Listed here are 11 crystals of space group R3m with their formation energy, Fermi velocity and mean nearest-neighbour distance, calculated with r2SCAN+D3(BJ) in VASP. Whether every crystal here can be made is not shown by calculations of this kind. Some of them exist only on paper.

```
crystal   formation energy (eV/atom)  mean Fermi velocity (×10⁵ m/s)  mean nearest-neighbour distance (Å)
NbSe2                         -0.977                           2.364                                2.596
TaSe2                         -0.925                           2.778                                2.593
NbTeS                         -0.879                           2.056                                2.580
GaAuTeSe                      -0.133                           4.760                                2.520
InAuIN                         0.362                           2.578                                2.513
GaAuIN                         0.153                           6.806                                2.493
NbS2                          -1.269                           2.192                                2.470
TaS2                          -1.260                           2.698                                2.466
AlAuIN                        -0.298                           7.301                                2.447
InBBiAs                        0.243                           9.092                                2.325
InBSbAs                        0.127                           8.153                                2.280
```

Where the mean nearest-neighbour distance is larger, the Fermi velocity is usually lower. The tendency does not hold for TaSe2 and NbS2. Although the mean nearest-neighbour distance of TaSe2 is larger (2.593 Å against 2.470 Å), its Fermi velocity is higher (2.778 ×10⁵ m/s against 2.192 ×10⁵ m/s). The 3 crystals that contain niobium have a mean Fermi velocity of 2.204 ×10⁵ m/s. The others have a mean of 5.521 ×10⁵ m/s.